Each row is one of 12 crystals of two elements. The columns give net spin moment per atom and Fermi velocity. Every value was calculated with LDA (VWN), using FLEUR. Before these calculations, each structure was relaxed with PBEsol.

```
crystal            net moment per atom (μB)  mean Fermi velocity (×10⁵ m/s)
Fe3Si (Fm-3m)                         1.102                           1.787
NiPd (WC type)                        0.520                           2.033
Fe2Ni (CdI2 type)                     1.719                           2.441
CoCu (WC type)                        0.751                           2.867
CoRu2 (Fmmm)                          0.755                           3.078
CrAs (NiAs type)                      1.058                           3.117
TiCo (CsCl type)                      0.000                           3.158
MnAs (NiAs type)                      1.145                           3.168
Fe2Co (Fmmm)                          2.198                           3.172
FeNi2 (CdI2 type)                     1.183                           3.200
FeCo (Cmmm)                           2.098                           3.206
CoRu (R-3m)                           0.135                           4.081
```

- The net spin moment per atom spans from 0.000 μB for TiCo to 2.198 μB for Fe2Co.
- No clear trend links the net spin moment per atom to the Fermi velocity here.
- The 5 crystals that contain iron have a mean net spin moment per atom of 1.660 μB. The others average 0.623 μB.